For 9 crystals that contain mercury we calculated the density and mean nearest-neighbour distance with PET-OMat-S in UPET, and the results are gathered in the table below. Note on the columns: the mean atomic mass follows from the formula alone and does not depend on the calculations.

| crystal | mean atomic mass (u) | density (g/cm³) | mean nearest-neighbour distance (Å) |
|---|---|---|---|
| Mn2HgIr4Ge (R-3m) | 144.0 | 15.951 | 2.58 |
| HgO (CsCl type) | 108.3 | 12.925 | 2.62 |
| MgHg3 (Cu3Au type) | 156.5 | 11.069 | 3.21 |
| LiNdHg2 (Heusler) | 138.1 | 9.505 | 3.15 |
| HgSnSe (Cmme) | 132.8 | 7.538 | 2.85 |
| ZnGaHgSb2 (P2/m) | 115.8 | 7.045 | 2.88 |
| MgHgGePbAs4 (I-4) | 100.6 | 5.881 | 2.57 |
| Zn3Hg2Se2S3 (R3m) | 85.1 | 5.856 | 2.44 |
| Mg2BeCd2HgSe6 (Pm) | 79.7 | 4.971 | 2.50 |

There is a general tendency for the mean nearest-neighbour distance to be larger in crystals whose mean atomic mass is higher, with some exceptions. The tendency does not hold for Mn2HgIr4Ge and ZnGaHgSb2. Although the mean atomic mass of Mn2HgIr4Ge is higher (144.0 u against 115.8 u), its mean nearest-neighbour distance is smaller than that of ZnGaHgSb2 (2.58 Å against 2.88 Å).